### Surface energy and mean nearest-neighbour distance for a set of films that contain carbon

The table below lists the surface energy and mean nearest-neighbour distance of 15 films that contain carbon, all calculated with PET-OMat-S in UPET 0.3.1.

```
crystal           crystal structure    film  surface energy (J/m²)  mean nearest-neighbour distance (Å)
ZrNb3C2N2(11-20)               P3m1   4.6 Å                   2.55                               2.0551
Zr3C2N(10-10)                P6_322  14.6 Å                   2.29                               2.2577
Nb3MoCN2(100)                  I4mm   8.7 Å                   1.26                               2.1184
ZrHf2CN2(110)                  I4mm   9.1 Å                   1.27                               2.2229
Ti3CN2(100)                    C2/m   4.5 Å                   3.29                               2.0257
Ti4Al2CN(10-10)               P-3m1   7.8 Å                   2.37                               2.2295
TiSiC2(10-10)                P6_3mc  13.8 Å                   1.46                               1.9009
GePb2C(11-20)                   R3m   4.0 Å                   0.38                               2.3447
Ta2AlC(11-20)              P6_3/mmc   4.6 Å                   2.63                               2.2604
Si2GeSnC2(010)                   Cm   7.0 Å                   1.17                               1.9784
Nb3CN2(010)                    Immm   4.4 Å                   1.10                               2.1555
TaC(11-20)                  WC type   7.6 Å                   2.33                               2.1435
Hf4CN3(010)                    C2/m   4.8 Å                   2.84                               2.2134
TaNbC2(010)                    C2/m   9.5 Å                   2.81                               2.1750
Hf2VCN2(010)                   Imm2   4.4 Å                   1.28                               2.1101
```

The surface energy does not follow the mean nearest-neighbour distance in any recognizable way across these crystals. A similar mean nearest-neighbour distance does not guarantee a similar surface energy. For Nb3CN2(010) and TaC(11-20), the mean nearest-neighbour distances are 2.1555 Å and 2.1435 Å, while the surface energies are 1.10 J/m² and 2.33 J/m².